For 12 sheets that contain sulfur, the effective electron mass and effective hole mass were calculated with LDA using GPAW, and the results are collected in the following table. All structures entering these calculations had previously been relaxed with PBE+D3(BJ).

\begin{tabular}{lrrr}
\hline
crystal & form & electron mass (mₑ) & hole mass (mₑ) \\
\hline
HfS2 & single layer & 0.398 & 0.24 \\
GeSn2Se4S2 & single layer & 0.338 & 0.37 \\
WS2 & single layer & 0.312 & 0.42 \\
SnSeS & 2 layers & 0.325 & 0.43 \\
Sn2SeS3 & 3 layers & 0.361 & 0.47 \\
GeSnS4 & 2 layers & 0.385 & 0.52 \\
Sb2S3 & 2 layers & 0.142 & 0.90 \\
GeSn3Se4S4 & single layer & 0.366 & 0.95 \\
SiS2 & single layer & 0.476 & 1.36 \\
SnS2 & 3 layers & 0.373 & 1.75 \\
GaInS2 & 3 layers & 0.195 & 2.73 \\
GaS & 2 layers & 0.495 & 3.36 \\
\hline
\end{tabular}

Among all entries, the largest effective electron mass is found for GaS and the smallest effective electron mass for Sb2S3, with values of 0.495 mₑ and 0.142 mₑ respectively. Neither a rising nor a falling tendency of the effective electron mass with the effective hole mass can be made out in these data.